## Defect formation energy and outward shift of the neighbours of platinum vacancies

For this table we took 9 platinum vacancies and ran SevenNet-0 calculations in SevenNet 0.13.0 to get their defect formation energy and outward shift of the neighbours.

| crystal | crystal structure | defect | defect formation energy (eV) | mean outward shift of neighbours (Å) |
|---|---|---|---|---|
| AlGaPt10P2 | Pmmm | Pt vacancy (site 2 of 4), cell of 27 atoms | 0.4 | −0.017 |
| MnPt8 | I4/mmm | Pt vacancy (next to 2 Mn and 10 Pt), cell of 26 atoms | 1.0 | −0.056 |
| Li2PtSb | F-43m | Pt vacancy, cell of 31 atoms | 1.1 | −0.043 |
| Pt4Ru | I4/mmm | Pt vacancy (next to 8 Pt and 4 Ru), cell of 24 atoms | 1.2 | −0.091 |
| FePt3 | P4/mmm | Pt vacancy (site 2 of 2), cell of 31 atoms | 1.2 | −0.035 |
| PtSi | Pnma | Pt vacancy, cell of 31 atoms | 1.5 | −0.090 |
| CoPt3Si4 | Pm | Pt vacancy (site 2 of 3), cell of 31 atoms | 1.7 | −0.111 |
| Nb3Pt | Pm-3n | Pt vacancy, cell of 31 atoms | 2.3 | −0.035 |
| NbCo4Pt | F-43m | Pt vacancy, cell of 23 atoms | 2.9 | −0.025 |

Knowing the outward shift of the neighbours of a crystal in this set told us little about its defect formation energy. The Pt vacancy in NbCo4Pt stood out with the highest defect formation energy of the set, 2.9 eV, and the Pt vacancy in AlGaPt10P2 with the lowest defect formation energy, 0.4 eV.